Formation energy, Young's modulus and longitudinal speed of sound of crystals of space group Amm2 from calculation

The table below lists the formation energy, Young's modulus and longitudinal speed of sound of 8 crystals of space group Amm2. I calculated all values with r2SCAN in VASP.

```
crystal  formation energy (eV/atom)  Young's modulus (GPa)  longitudinal speed of sound (km/s)
B4BiP3                        0.023                    286                                 7.6
HfPN3                        -1.118                    191                                 6.9
In4As3P                      -0.383                     78                                 4.3
Ga4As3P                      -0.467                    123                                 5.3
Si5Sn3                        0.164                    107                                 5.6
Ga4SbP3                      -0.376                    121                                 5.5
TiPN3                        -1.035                    171                                 9.3
ZrPN3                        -1.032                    169                                 8.3
```

I find the highest longitudinal speed of sound for TiPN3, 9.3 km/s, and the lowest for In4As3P, 4.3 km/s. Crystals with a higher Young's modulus mostly have a higher longitudinal speed of sound as well.

B4BiP3 and TiPN3 go against this: with 286 GPa against 171 GPa, B4BiP3 has the higher Young's modulus, while its longitudinal speed of sound (7.6 km/s) is lower than that of TiPN3 (9.3 km/s). For TiPN3 9.3 km/s, ZrPN3 8.3 km/s, HfPN3 6.9 km/s, where one element is replaced by the next heavier member of its group, the longitudinal speed of sound goes down every time.